## Computed lattice parameter a and density of states near the Fermi level of crystals of space group P3m1 that contain selenium

We calculate the lattice parameter a and density of states near the Fermi level of 9 crystals of space group P3m1 that contain selenium with rev-vdW-DF2, using Quantum ESPRESSO 7.5, and collect the results below.

| crystal | a (Å) | DOS within 0.2 eV of the Fermi level (states/eV per atom) |
|---|---|---|
| TaMoTeSe3 | 3.4305 | 0.580 |
| ZrWSeS3 | 3.4763 | 0.286 |
| NbWTe2Se2 | 3.4952 | 0.570 |
| ReSnSe2S2 | 3.5034 | 0.512 |
| NbSn2Se3S3 | 3.6568 | 0.310 |
| Hf2Te2SeS | 3.7968 | 0.194 |
| PdTeSe | 3.9391 | 0.464 |
| Y2AlAuSe5 | 4.0421 | 0.140 |
| Ge2BiSbSe5 | 4.0551 | 0.123 |

A larger lattice parameter a usually goes with a lower density of states near the Fermi level in this set. One exception is ReSnSe2S2 compared with ZrWSeS3. Its lattice parameter a is larger (3.5034 Å against 3.4763 Å), while its density of states near the Fermi level is higher (0.512 states/eV per atom against 0.286 states/eV per atom). The lattice parameter a hardly separates ZrWSeS3 (3.4763 Å) from NbWTe2Se2 (3.4952 Å), while the density of states near the Fermi level does: 0.286 states/eV per atom against 0.570 states/eV per atom. Ge2BiSbSe5 has the largest lattice parameter a in the table, at 4.0551 Å, and TaMoTeSe3 the smallest, at 3.4305 Å.

The calculations say nothing about whether each of these crystals can be made. Some of them exist only on paper.